Sheets that contain sulfur compared by band gap and electron affinity

For 13 sheets that contain sulfur, the band gap and electron affinity were computed at the r2SCAN level with VASP. The table gives the results. Structures used here come from earlier relaxations with rev-vdW-DF2.

```
crystal           form  band gap (eV)  electron affinity (eV)
ZrSeS         4 layers            0.9                   5.299
CrSBr         2 layers            0.9                   5.487
MnPtS4    single layer            0.9                   5.385
Sc2Ge2S5  single layer            1.2                   4.972
WS2           5 layers            1.2                   4.099
CrPS4     single layer            1.3                   4.821
MoS2          2 layers            1.4                   4.264
Sn2SeS    single layer            1.5                   3.165
Ge2SeS        2 layers            1.5                   3.453
CdSnP2S6      2 layers            1.9                   3.868
GeS       single layer            1.9                   3.236
GeSnS3    single layer            2.1                   3.698
Pb3SO6        2 layers            3.2                   3.522
```

CrSBr reaches the largest electron affinity in the table (5.487 eV), while Sn2SeS has the smallest (3.165 eV). In most pairs of crystals, the one with the larger electron affinity has the smaller band gap. GeSnS3 and Sn2SeS go against this tendency. GeSnS3 has the larger electron affinity (3.698 eV against 3.165 eV), yet its band gap, 2.1 eV, is larger than that of Sn2SeS, 1.5 eV.